For 8 gallium vacancies in crystals that contain nitrogen, we calculated the outward shift of the neighbours and maximum shift of a host atom with MACE-MPA-0+D3(BJ) as implemented in MACE 0.3.16.

| crystal | crystal structure | defect | mean outward shift of neighbours (Å) | max. shift of a host atom (Å) |
|---|---|---|---|---|
| Al2GaN3 | Cm | Ga vacancy (site 1 of 2), cell of 35 atoms | 0.151 | 0.168 |
| GaAlN2 | Pm | Ga vacancy (site 4 of 4), cell of 31 atoms | 0.136 | 0.184 |
| Al2GaInN4 | Pmm2 | Ga vacancy, cell of 31 atoms | 0.128 | 0.199 |
| AlGa5P3N3 | P3m1 | Ga vacancy (site 3 of 5), cell of 47 atoms | 0.066 | 0.208 |
| Al3Ga2InN6 | Cm | Ga vacancy (site 2 of 2), cell of 35 atoms | 0.165 | 0.249 |
| AlGa2N3 | P3m1 | Ga vacancy (site 3 of 4), cell of 35 atoms | 0.216 | 0.275 |
| Ga2InN3 | P6_3mc | Ga vacancy (site 1 of 2), cell of 35 atoms | 0.262 | 0.379 |
| YGaN2 | P-4m2 | Ga vacancy, cell of 31 atoms | 0.224 | 0.487 |

Crystals with a larger outward shift of the neighbours tend to have a larger maximum shift of a host atom as well. The tendency does not hold for the Ga vacancy in Al2GaN3 and the Ga vacancy in AlGa5P3N3. Although the Ga vacancy in Al2GaN3 has a larger outward shift of the neighbours, 0.151 Å compared with 0.066 Å, its maximum shift of a host atom of 0.168 Å is smaller than the 0.208 Å of the Ga vacancy in AlGa5P3N3.